Point defects in crystals that contain barium: density of states near the Fermi level, distance to the site's neighbours and change in volume per atom

For 8 point defects in crystals that contain barium, unnamed-code calculations at the PBEsol level give the density of states near the Fermi level, distance to the site's neighbours and change in volume per atom shown below.

| crystal | crystal structure | defect | DOS within 0.4 eV of the Fermi level (states/eV per atom) | mean distance to neighbours (Å) | change in volume (%) |
|---|---|---|---|---|---|
| BaSi2 | CdI2 type | 11.1% Ta | 0.4 | 2.750 | -3.55 |
| BaPtSi3 | I4mm | Co-doped, cell of 25 atoms | 0.3 | 2.305 | -1.65 |
| BaMoO3 | cubic perovskite | 25% K | 0.4 | 2.831 | -1.74 |
| BaAg2Ge2 | I4/mmm | 25% Ga | 0.4 | 2.655 | 0.42 |
| BaAl4 | I4/mmm | 5% Si | 0.3 | 2.620 | -0.58 |
| BaSrTa2O6 | P4/mmm | F-doped, cell of 40 atoms | 0.3 | 2.130 | 0.61 |
| Ba3ZrNb2O9 | P-3m1 | 16.7% Bi | 0.2 | 2.263 | 3.38 |
| Ba2Ag2BiP | P-6m2 | 12.5% Cs | 0.1 | 3.630 | 2.19 |

Change in volume per atom ranges from -3.55 % for BaSi2 with 11.1% Ta to 3.38 % for Ba3ZrNb2O9 with 16.7% Bi. The change in volume per atom is mostly smaller where the density of states near the Fermi level is higher. Compare BaAg2Ge2 with 25% Ga with Co-doped BaPtSi3. With 0.4 states/eV per atom, BaAg2Ge2 with 25% Ga has the higher density of states near the Fermi level (against 0.3 states/eV per atom), yet its change in volume per atom of 0.42 % is larger than the -1.65 % of Co-doped BaPtSi3.